# Computed band gaps of crystals that contain oxygen

The table lists 15 crystals that contain oxygen with their band gaps, calculated with HSE06@PBE in GPAW 26.7.0. The structures used here had first been relaxed with PBE. The mean atomic mass needs no calculation beyond the formula itself.

```
crystal	mean atomic mass (u)	band gap (eV)
Li2CO3 (C2/c)	12.31	7.2
LiAlO2 (P3m1)	16.48	3.7
Li2Al2SiGe3O12 (P1)	25.29	5.5
SrLi2Nb2O7 (Cmcm)	33.28	3.7
Zr3GeO8 (Cmmm)	39.52	4.0
BaHfAl2O6 (P4/mmm)	46.58	3.8
BaSrZr2O6 (P4/mmm)	50.34	5.1
HfGeO4 (P2_1/m)	52.52	5.2
Hf2SiSnO8 (P2)	52.65	5.4
ZrHf2SnO8 (Cmmm)	57.91	4.5
WO3 (P4/nmm)	57.96	2.2
Ta2O5 (I4/mmm)	63.13	3.5
RbAg3O2 (P-3m1)	73.51	2.4
Ba3CdP2O (P4/mmm)	86.05	1.2
Cs3IO (P6_3/mmc)	108.33	2.9
```

Among these crystals, Ba3CdP2O has the smallest band gap, 1.2 eV, while that of Li2CO3 is largest, 7.2 eV. Comparing any two crystals, the one with the higher mean atomic mass usually has the smaller band gap. For Hf2SiSnO8 and LiAlO2, the mean atomic mass is 52.65 u and 16.48 u, and the band gap is 5.4 eV and 3.7 eV. Here the crystal with the higher mean atomic mass has the larger band gap, against the tendency. A mean band gap of 5.0 eV holds for the 4 crystals that contain lithium, against 3.7 eV for the rest.